The table lists the electron affinity and band gap of 11 sheets that contain sulfur, calculated with PBEsol in GPAW. The geometries used here come from earlier relaxations with r2SCAN+D3(BJ).

| crystal | form | electron affinity (eV) | band gap (eV) |
|---|---|---|---|
| MoS2 | single layer | 4.321 | 1.665 |
| HfTiS4 | single layer | 5.714 | 0.373 |
| WMoSe3S | 2 layers | 3.767 | 1.142 |
| TiSn2S6 | 2 layers | 5.936 | 0.484 |
| HfSeS | 3 layers | 5.225 | 0.538 |
| Hf3SeS5 | 2 layers | 5.175 | 1.010 |
| HfS3 | 2 layers | 4.928 | 0.962 |
| HfS2 | single layer | 5.241 | 1.148 |
| Hf2SnS6 | single layer | 5.534 | 1.038 |
| InS | 4 layers | 4.888 | 1.000 |
| Pt2SnSe4S2 | single layer | 4.256 | 1.705 |

- Compared pair by pair, the crystal whose electron affinity is larger usually has the smaller band gap.
- HfS2 and InS run counter to this tendency. The electron affinity of HfS2 (5.241 eV) exceeds that of InS (4.888 eV), whereas the band gap of HfS2 (1.148 eV) is larger than that of InS (1.000 eV).
- Likewise, the band gap of Hf2SnS6 is larger than that of HfS3 (1.038 eV against 0.962 eV), even though Hf2SnS6 has the larger electron affinity, 5.534 eV against 4.928 eV.
- With an electron affinity of 5.225 eV for HfSeS and 5.241 eV for HfS2, the two are close, yet their band gaps differ: 0.538 eV against 1.148 eV.
- The 6 crystals that contain hafnium have a mean electron affinity of 5.303 eV, the others a mean of 4.634 eV.
- Of all entries, TiSn2S6 has the largest electron affinity (5.936 eV) and WMoSe3S the smallest electron affinity (3.767 eV).